Values of distance to the site's neighbours and change in volume per atom for 10 point defects in crystals that contain hafnium are given below. They were calculated with UPET at the PET-OMAD-S level.

| crystal | crystal structure | defect | mean distance to neighbours (Å) | change in volume (%) |
|---|---|---|---|---|
| Hf2Al3Au | R-3m | 12.5% Zr | 3.1169 | 0.259 |
| HfPdSi | Pnma | 25% Zr | 3.0326 | 0.466 |
| Zr3HfTiN5 | R3m | Pb-doped, cell of 40 atoms | 2.4288 | 2.376 |
| Zr5HfN6 | C2/m | 16.7% F | 2.4265 | 2.575 |
| Zr3Hf2TiN6 | P3m1 | 5.56% O | 2.3317 | 0.083 |
| Hf4CN3 | C2/m | 12.5% Zr | 2.2894 | 0.451 |
| HfTiTa2Nb2C6 | P3m1 | Mo-doped, cell of 48 atoms | 2.2397 | −0.734 |
| HfTaNbC3 | P3m1 | Ti-doped, cell of 24 atoms | 2.2228 | −1.470 |
| Hf2Ti3N5 | I4/mmm | C-doped, cell of 50 atoms | 2.1207 | 0.298 |
| HfSi2N4 | Imma | 12.5% Sb | 2.0397 | 4.149 |

Of all crystals listed, HfSi2N4 with 12.5% Sb has the largest change in volume per atom (4.149 %) and Ti-doped HfTaNbC3 the smallest (−1.470 %). The distance to the site's neighbours does not follow the change in volume per atom in any clear way in these data. Mean change in volume per atom: −0.584 % for the 3 crystals that contain carbon, 1.458 % for the rest.